Listed: surface energy, electron affinity and band gap of 10 films with (10-10) faces. All values were calculated with PBEsol in Quantum ESPRESSO.

| crystal | crystal structure | film | surface energy (J/m²) | electron affinity (eV) | band gap (eV) |
|---|---|---|---|---|---|
| K2GeF6(10-10) | P-3m1 | 9.7 Å | 0.2 | 1.37 | 6.0 |
| Li2HCl(10-10) | R-3m | 4.8 Å | 0.4 | 2.14 | 3.5 |
| YAuO2(10-10) | P6_3/mmc | 15.3 Å | 0.7 | 2.90 | 2.6 |
| MgTe(10-10) | wurtzite | 11.9 Å | 0.3 | 3.43 | 2.5 |
| Ga5InAs6(10-10) | P31m | 12.1 Å | 0.6 | 3.96 | 1.1 |
| GaSb(10-10) | wurtzite | 14.9 Å | 0.5 | 4.05 | 0.4 |
| HgTe(10-10) | P3_221 | 13.0 Å | 0.3 | 4.05 | 0.8 |
| CdTe(10-10) | wurtzite | 15.9 Å | 0.2 | 4.15 | 1.1 |
| Al2GaInO6(10-10) | P-3m1 | 5.5 Å | 1.0 | 4.60 | 1.7 |
| ZnHgSe2(10-10) | P6_3mc | 7.2 Å | 0.3 | 4.67 | 0.7 |

ZnHgSe2(10-10) has the largest electron affinity (4.67 eV) and K2GeF6(10-10) the smallest electron affinity (1.37 eV). As a rule, the electron affinity falls as the band gap rises in this table. An exception is Al2GaInO6(10-10): its band gap is larger than that of GaSb(10-10) (1.7 eV against 0.4 eV), yet its electron affinity is larger (4.60 eV against 4.05 eV). A mean electron affinity of 4.20 eV is found for the 3 crystals that contain gallium, against 3.24 eV for the rest.